**The mean nearest-neighbour distance and density of crystals of space group R-3m that contain oxygen from calculation**

I ran PET-MAD-S 1.6 calculations in UPET for 13 crystals of space group R-3m that contain oxygen, and the table gives their mean nearest-neighbour distance and density. The mean atomic mass is fixed by the formula of each crystal, so it is not an output of the calculations.

| crystal | mean atomic mass (u) | mean nearest-neighbour distance (Å) | density (g/cm³) |
|---|---|---|---|
| Al2O3 | 20 | 1.67 | 1.413 |
| LiVO2 | 22 | 2.01 | 4.531 |
| Mg3Zn2O5 | 28 | 2.11 | 4.976 |
| NaCoO2 | 28 | 2.03 | 5.095 |
| V2O3 | 30 | 1.76 | 2.707 |
| Rb2CdSe2O6 | 49 | 1.99 | 4.741 |
| Mo2P2O | 54 | 2.10 | 4.948 |
| Sr2SO | 56 | 2.74 | 4.227 |
| InAgO2 | 64 | 2.11 | 7.175 |
| Sr2SeO | 68 | 2.78 | 4.833 |
| KTlO2 | 69 | 2.42 | 7.273 |
| Ba2AgClO2 | 75 | 2.42 | 4.771 |
| Sr2TeO | 80 | 2.86 | 5.102 |

The mean nearest-neighbour distance and the mean atomic mass tend to move together in this set: crystals with a larger mean nearest-neighbour distance usually have a higher mean atomic mass. An exception to this is Mg3Zn2O5. Its mean nearest-neighbour distance (2.11 Å) is larger than that of Rb2CdSe2O6 (1.99 Å), yet its mean atomic mass (28 u) is lower than the 49 u of Rb2CdSe2O6. Along Sr2SO 2.74 Å, Sr2SeO 2.78 Å, Sr2TeO 2.86 Å, where one element moves down its group, the mean nearest-neighbour distance rises step by step.